I ran HSEsol calculations in the unnamed code for 8 crystals of two elements. The table gives their maximum atomic spin moment and density of states near the Fermi level.

```
crystal   structure  max. spin moment of an atom (μB)  DOS within 0.2 eV of the Fermi level (states/eV per atom)
CrS       NiAs type                               3.8                                                        0.3
MnCo      CsCl type                               3.7                                                        0.9
Fe3Pt    Cu3Au type                               3.3                                                        0.7
Co3Pt    Cu3Au type                               2.2                                                        0.3
VCo       CsCl type                               1.8                                                        0.2
ZrCo      CsCl type                               1.7                                                        0.4
CoSi      CsCl type                               1.1                                                        0.1
VO2          rutile                               0.9                                                        0.0
```

Crystals with a larger maximum atomic spin moment mostly have a higher density of states near the Fermi level as well. It is a tendency, not a strict rule. CrS and Fe3Pt go against this. CrS has the larger maximum atomic spin moment, 3.8 μB against 3.3 μB. Yet its density of states near the Fermi level is lower, 0.3 states/eV per atom against 0.7 states/eV per atom. For density of states near the Fermi level, MnCo is at the top with 0.9 states/eV per atom. VO2 is at the bottom with 0.0 states/eV per atom.